## Values of mean nearest-neighbour distance and density for crystals of space group P4/mmm

We calculated mean nearest-neighbour distance and density for 15 crystals of space group P4/mmm. The method was PBEsol and the program was VASP. The results are collected in the table below. One column needs no calculation at all. The mean atomic mass comes straight from the chemical formula.

| crystal | mean nearest-neighbour distance (Å) | mean atomic mass (u) | density (g/cm³) |
|---|---|---|---|
| Ca2SO | 2.644 | 32 | 2.88 |
| RbVO2 | 2.410 | 42 | 4.88 |
| K3TaV2O9 | 2.065 | 36 | 5.22 |
| Mg2Cd2SO3 | 2.219 | 44 | 5.44 |
| La2PSe | 2.993 | 97 | 5.98 |
| SrHfAl2O6 | 1.972 | 42 | 6.97 |
| NaLaPb2O6 | 2.275 | 67 | 7.47 |
| Fe2CoNi | 2.462 | 57 | 8.82 |
| GaInAg6 | 2.845 | 104 | 10.12 |
| V3Re | 2.581 | 85 | 10.64 |
| Ti2Ta2NbCo5 | 2.557 | 85 | 10.66 |
| AlRh2W | 2.604 | 104 | 12.56 |
| ZnNiAu2 | 2.711 | 130 | 14.96 |
| CrFePt2 | 2.662 | 125 | 15.36 |
| Fe2CoPt5 | 2.667 | 143 | 17.24 |

For most crystals here, the mean nearest-neighbour distance and the mean atomic mass change in the same direction. A larger mean nearest-neighbour distance usually comes with a higher mean atomic mass. The tendency does not hold everywhere. Take Ca2SO and NaLaPb2O6. The mean nearest-neighbour distance of Ca2SO is 2.644 Å and that of NaLaPb2O6 is 2.275 Å, so Ca2SO has the larger mean nearest-neighbour distance. Even so, the mean atomic mass of Ca2SO is lower than that of NaLaPb2O6, 32 u compared with 67 u.

Likewise, compare La2PSe with CrFePt2. The mean nearest-neighbour distance is larger for La2PSe, at 2.993 Å rather than 2.662 Å. The mean atomic mass does not follow this order. It is lower for La2PSe, 97 u against 125 u. Compare Ca2SO with AlRh2W. With a mean nearest-neighbour distance of 2.644 Å and 2.604 Å, the two are close. With a mean atomic mass of 32 u and 104 u, they are not. La2PSe has the largest mean nearest-neighbour distance in the table, 2.993 Å. At the other end, SrHfAl2O6 has the smallest mean nearest-neighbour distance, 1.972 Å.